## A survey of volume per atom and maximum atomic spin moment in crystals that contain bismuth

Calculations with PBE in VASP supplied the volume per atom and maximum atomic spin moment for the 14 crystals that contain bismuth listed here. Mean atomic masses follow from the chemical formulas and are therefore not computed quantities.

| crystal | structure | mean atomic mass (u) | volume per atom (Å³) | max. spin moment of an atom (μB) |
|---|---|---|---|---|
| GdPtBi | half-Heusler | 187.1 | 26.1 | 6.8 |
| Tl2NiAuBi2 | Pna2_1 | 180.4 | 26.4 | 0.0 |
| SrNiBi4 | Pmma | 163.7 | 29.7 | 0.0 |
| BaVBi2 | I4/mmm | 151.6 | 32.6 | 2.1 |
| Ca3Ni4Bi8 | Pbam | 135.1 | 24.8 | 0.0 |
| SrCaFe2Bi4 | P4mm | 134.4 | 27.6 | 2.8 |
| CoPd3Sn2Bi2 | Cmc2_1 | 129.2 | 20.1 | 0.9 |
| Ba2Mn2BiSb3 | Immm | 119.8 | 31.3 | 3.8 |
| Mn8Zn7RuBi8 | Fm-3m | 111.3 | 20.1 | 3.3 |
| InCo4Bi | P-6m2 | 93.3 | 14.8 | 1.4 |
| ScNi6Bi2 | P3m1 | 90.6 | 14.9 | 0.3 |
| GaCo4Bi | P-6m2 | 85.7 | 13.7 | 1.3 |
| ScFeBiO | P4/nmm | 81.4 | 17.8 | 2.6 |
| Cs4VBiCl12 | P-3m1 | 67.6 | 34.6 | 0.4 |

A close match in mean atomic mass does not guarantee a close match in maximum atomic spin moment. Ca3Ni4Bi8 and SrCaFe2Bi4 lie at 135.1 u and 134.4 u in the one, yet at 0.0 μB and 2.8 μB in the other. Within this set, mean atomic mass and maximum atomic spin moment vary without an evident link. Averaged over the 4 crystals that contain nickel, the maximum atomic spin moment is 0.1 μB. For the remainder, the average is 2.5 μB.